Calculated with r2SCAN in the unnamed plane-wave code, the minimum direct gap and effective electron mass of 8 crystals of space group C2/m are collected in the table below.

```
crystal,minimum direct gap (eV),electron mass (mₑ)
ZrHfTi2O8,2.78,1.278
ScAl2Cu3O6,2.38,0.704
Li2GaInO4,3.78,0.378
Mg4Zn3O7,3.68,0.310
YSc4AlN6,1.05,0.295
Sn2Te5,0.70,0.195
Bi4AsIO4,0.66,0.169
SrCaCd4P4,1.25,0.132
```

- Where the effective electron mass is larger, the minimum direct gap is usually larger too.
- ZrHfTi2O8 and Li2GaInO4 run against this tendency: ZrHfTi2O8 has the larger effective electron mass (1.278 mₑ against 0.378 mₑ), yet its minimum direct gap is smaller, 2.78 eV against 3.78 eV.
- Likewise, the effective electron mass of ScAl2Cu3O6 is larger than that of Mg4Zn3O7, 0.704 mₑ against 0.310 mₑ, yet the minimum direct gap of ScAl2Cu3O6 is smaller, 2.38 eV against 3.68 eV.
- For the rest of the table the mean minimum direct gap is 1.00 eV, compared with 2.66 eV for the 5 crystals that contain oxygen.
- Of all entries, Li2GaInO4 reaches the largest minimum direct gap (3.78 eV) and Bi4AsIO4 the smallest (0.66 eV).

Some of these crystals exist only on paper, and calculations of this kind do not show which can be made.